What follows is a table of ionisation energy, electron affinity and minimum direct gap for 8 films with (11-20) faces, all of it calculated with PBE+D3(BJ) in GPAW. All structures were first relaxed with LDA, and the calculations start from those.

```
crystal          crystal structure             film  ionisation energy (eV)  electron affinity (eV)  minimum direct gap (eV)
ZnCdSe2(11-20)                 R3m            8.1 Å                   5.650                   3.960                     1.69
GaAlP2(11-20)                 P3m1            5.7 Å                   5.641                   4.442                     1.28
AlInAsP(11-20)                 R3m            8.1 Å                   5.344                   4.048                     1.65
GaInAsP(11-20)                 R3m            8.1 Å                   5.101                   3.893                     1.40
SiGeSn2(11-20)                 R3m  6.3 Å, H-capped                   4.601                   3.371                     1.39
GaInBiAs(11-20)               P3m1            8.7 Å                   4.555                   3.772                     0.78
SrAgAs(11-20)             P6_3/mmc            8.9 Å                   3.605                   3.321                     0.28
RbLiO(11-20)              P6_3/mmc            6.8 Å                   1.955                   1.030                     0.92
```

The electron affinity and the ionisation energy largely move in step: the larger the one, the higher the other, as a rule. The tendency does not hold for GaAlP2(11-20) compared with ZnCdSe2(11-20). Although the electron affinity of GaAlP2(11-20) is larger (4.442 eV against 3.960 eV), its ionisation energy, 5.641 eV, is lower than the 5.650 eV of ZnCdSe2(11-20).